### Calculated volume per atom and density of elemental crystals

For 8 elemental crystals, the volume per atom and density come from calculations with PBEsol+D4 in VASP. The table collects them.

| crystal | structure | volume per atom (Å³) | density (g/cm³) |
|---|---|---|---|
| Pd | bcc | 14.4 | 12.2 |
| Tc | P6_3/mmc | 13.8 | 11.6 |
| Cu | hcp | 11.1 | 9.5 |
| Ge | P6_3/mmc | 22.4 | 5.4 |
| Ti | bcc | 16.3 | 4.9 |
| Ba | fcc | 57.6 | 4.0 |
| Al | hcp | 15.9 | 2.8 |
| K | bcc | 70.0 | 0.9 |

- The volume per atom ranges from 11.1 Å³ for Cu to 70.0 Å³ for K.
- In general, a larger volume per atom goes with a lower density.
- Pd and Cu break the tendency. With 14.4 Å³, Pd has a larger volume per atom than Cu, which has 11.1 Å³. Yet the density of Pd, 12.2 g/cm³, is higher than that of Cu, 9.5 g/cm³.
- The higher density of Pd comes from its heavier atoms. Their mean mass is 106 u, against 64 u for Cu. This outweighs the larger volume per atom of Pd.